Calculations with RPBE in VASP 6.6.1 gave the densities of the 14 crystals of three elements listed here. The column of mean atomic masses was obtained from the formulas, not from the calculations.

```
crystal                    density (g/cm³)  mean atomic mass (u)
KMgF3 (cubic perovskite)              2.84                  24.1
KFeF3 (cubic perovskite)              3.30                  30.4
Ti3AlC (Pm-3m)                        4.07                  36.5
MnFe2N2 (P-3m1)                       6.87                  38.9
CsCaF3 (cubic perovskite)             3.70                  46.0
LiTaO3 (R3c)                          7.04                  47.2
SrMn2P2 (P-3m1)                       4.52                  51.9
SrAuSi3 (I4mm)                        6.07                  73.8
Ba2IrO4 (I4/mmm)                      7.68                  75.8
CaPd2Ge2 (I4/mmm)                     6.63                  79.6
LaRu2P2 (I4/mmm)                      7.37                  80.6
LaRhGe3 (I4mm)                        7.38                  91.9
ZrReH (P4/nmm)                       11.43                  92.8
CdSnAs2 (I-42d)                       5.18                  95.2
```

The highest density was calculated for ZrReH, at 11.43 g/cm³, and the lowest density for KMgF3, at 2.84 g/cm³. A higher mean atomic mass mostly went together with a higher density. Compared with Ba2IrO4, CdSnAs2 had a higher mean atomic mass, 95.2 u against 75.8 u, but a lower density, 5.18 g/cm³ against 7.68 g/cm³, contrary to the tendency. The volume per atom was 30.5 Å³ for CdSnAs2 and 16.4 Å³ for Ba2IrO4. This difference accounted for CdSnAs2 being the less dense crystal despite its heavier atoms. SrMn2P2 and MnFe2N2 likewise did not follow the tendency: with 51.9 u against 38.9 u, SrMn2P2 had the higher mean atomic mass, while its density was lower, at 4.52 g/cm³ against 6.87 g/cm³ for MnFe2N2. Despite having heavier atoms, SrMn2P2 was less dense than MnFe2N2. Each atom took up 19.1 Å³, against 9.4 Å³ for MnFe2N2, and this explained the result. The 3 crystals that contain fluorine had a mean density of 3.28 g/cm³, the others a mean of 6.75 g/cm³.